## Films with (001) faces that contain silicon: mean nearest-neighbour distance and density of states near the Fermi level

Listed below are 12 films with (001) faces that contain silicon with their mean nearest-neighbour distance and density of states near the Fermi level, each worked out in VASP 6.6.1 with r2SCAN.

| crystal | crystal structure | film | mean nearest-neighbour distance (Å) | DOS within 0.2 eV of the Fermi level (states/eV per atom) |
|---|---|---|---|---|
| NiSi(001) | P2_13 | 4.5 Å | 2.2712 | 0.396 |
| CoNiSi2(001) | P2_1 | 13.3 Å | 2.2957 | 0.456 |
| CoPtSi2(001) | P2_1 | 14.1 Å | 2.3368 | 0.304 |
| PtSi(001) | Pnma | 5.9 Å | 2.3986 | 0.496 |
| TiIrSi2(001) | P2_1/m | 12.0 Å | 2.4128 | 0.505 |
| TiNbSi4(001) | C2/m | 7.2 Å | 2.4573 | 0.447 |
| TiSiGe(001) | P2/c | 6.3 Å | 2.4692 | 0.449 |
| TiSi2(001) | Cmcm | 5.3 Å | 2.4755 | 0.421 |
| NbIrSi(001) | Pnma | 10.9 Å | 2.4779 | 0.631 |
| HfSi(001) | Pnma | 5.2 Å | 2.5426 | 0.859 |
| Nb2MoSi6(001) | C222 | 13.1 Å | 2.5480 | 0.527 |
| TiTa2Si3Ge3(001) | C2 | 6.7 Å | 2.5814 | 0.842 |

Looking down the mean nearest-neighbour distance column, the largest value belongs to TiTa2Si3Ge3(001) (2.5814 Å) and the smallest to NiSi(001) (2.2712 Å). If you sort the crystals by density of states near the Fermi level, the mean nearest-neighbour distance generally climbs along with it, if not at every single step. PtSi(001) goes against this: its density of states near the Fermi level is higher than that of TiSi2(001) (0.496 states/eV per atom against 0.421 states/eV per atom), yet its mean nearest-neighbour distance is smaller (2.3986 Å against 2.4755 Å).